# Density of states near the Fermi level, work function and mean nearest-neighbour distance computed for films with (100) faces that contain fluorine

The density of states near the Fermi level, work function and mean nearest-neighbour distance given here for 10 films with (100) faces that contain fluorine are results of PBEsol calculations carried out with the unnamed plane-wave code.

| crystal | crystal structure | film | DOS within 0.2 eV of the Fermi level (states/eV per atom) | work function (eV) | mean nearest-neighbour distance (Å) |
|---|---|---|---|---|---|
| Cs2NF(100) | Imm2 | 5.6 Å | 1.27 | 1.6 | 2.475 |
| Mn3Co3Br2F10(100) | – | 10 Å, Br at the surface | 0.44 | 5.3 | 2.093 |
| Li4VFeO4F2(100) | – | 9 Å, Fe at the surface | 0.31 | 4.2 | 1.913 |
| Mn3Co3Cl2F10(100) | – | 10 Å, Cl at the surface | 0.49 | 5.6 | 2.075 |
| Rb2AgPdF6(100) | I4/mmm | 9.2 Å | 0.32 | 5.3 | 2.185 |
| CsKNF(100) | – | 7 Å, K at the surface | 0.84 | 1.2 | 2.297 |
| CsAgF3(100) | I4/mcm | 6.3 Å | 0.19 | 6.2 | 2.212 |
| Sr2Fe2Se2OF2(100) | I4/mmm | 8.0 Å | 0.53 | 3.5 | 2.286 |
| Li4VMnO4F2(100) | – | 9 Å, Mn at the surface | 0.18 | 4.1 | 1.912 |
| Li4VNiO4F2(100) | – | 9 Å, Ni at the surface | 0.33 | 3.8 | 1.816 |

Where the density of states near the Fermi level is higher, the mean nearest-neighbour distance is usually larger too. This does not hold for Mn3Co3Cl2F10(100) and CsAgF3(100). The density of states near the Fermi level of Mn3Co3Cl2F10(100) is higher, 0.49 states/eV per atom against 0.19 states/eV per atom, while its mean nearest-neighbour distance is smaller, 2.075 Å against 2.212 Å.

Among the crystals listed, the density of states near the Fermi level is highest for Cs2NF(100) at 1.27 states/eV per atom and lowest for Li4VMnO4F2(100) at 0.18 states/eV per atom. A mean density of states near the Fermi level of 0.77 states/eV per atom is found for the 3 crystals that contain caesium, compared with 0.37 states/eV per atom for the rest.